Notes on formation energy and mean nearest-neighbour distance in crystals that contain tellurium

Below are 11 crystals that contain tellurium with their formation energy and mean nearest-neighbour distance. All values were calculated in CP2K 2026.2 at the rev-vdW-DF2 level.

| crystal | structure | formation energy (eV/atom) | mean nearest-neighbour distance (Å) |
|---|---|---|---|
| GaSbTe2Se | Imm2 | -0.15 | 2.973 |
| Sc2Ge2Te5 | R3m | -0.71 | 2.853 |
| MgHgTe2 | P3m1 | -0.45 | 2.849 |
| AgInTe2 | P-4m2 | -0.19 | 2.814 |
| WSnTe4 | Pmn2_1 | -0.01 | 2.780 |
| ZnCdHg2Te4 | Pmm2 | -0.22 | 2.773 |
| GeSb2Te2Se2 | Imm2 | -0.07 | 2.747 |
| ReMoTe4 | P2_1/m | 0.00 | 2.740 |
| WMo3Te6S2 | P-6m2 | -0.31 | 2.660 |
| Ge2TeSe | Pmc2_1 | -0.18 | 2.657 |
| TaWTeS3 | P3m1 | -0.85 | 2.507 |

The highest formation energy in the table is that of ReMoTe4 (0.00 eV/atom), the lowest that of TaWTeS3 (-0.85 eV/atom). Between the formation energy and the mean nearest-neighbour distance there is no clear connection in this set.